Calculated values of volume per atom, density and refractive index are given below for 9 crystals that contain lanthanum. All were obtained with PBEsol in the unnamed code.

| crystal | volume per atom (Å³) | density (g/cm³) | long-wavelength refractive index |
|---|---|---|---|
| LaLuGa2O6 (R32) | 11.231 | 8.12 | 2.2 |
| La2MgTiO6 (R-3) | 11.961 | 6.19 | 2.3 |
| LaYV2O8 (I-4) | 12.396 | 5.11 | 2.2 |
| Ca2LaTaO6 (C2/m) | 14.069 | 5.85 | 2.1 |
| LaYO3 (C2/m) | 14.702 | 6.23 | 2.2 |
| Sr2LaNbO6 (Fm-3m) | 15.699 | 5.32 | 2.2 |
| LaAgO2 (P6_3/mmc) | 18.934 | 6.11 | 2.2 |
| Cs2LiLaCl6 (Fm-3m) | 29.685 | 3.49 | 1.7 |
| RbLaS2 (R-3m) | 29.735 | 4.03 | 2.2 |

On the whole, the density is lower where the volume per atom is larger, although the tendency is not strict. An exception is seen for LaAgO2 and LaYV2O8: LaAgO2 has the larger volume per atom of the two (18.934 Å³ against 12.396 Å³), yet its density is higher (6.11 g/cm³ against 5.11 g/cm³). For LaAgO2, a larger volume per atom is found than for LaYV2O8, yet a higher density. The atoms of LaAgO2 are heavier on average, 70 u against 38 u, which fully explains this because density is mean atomic mass over volume per atom. The density is highest for LaLuGa2O6, with 8.12 g/cm³, and lowest for Cs2LiLaCl6, with 3.49 g/cm³.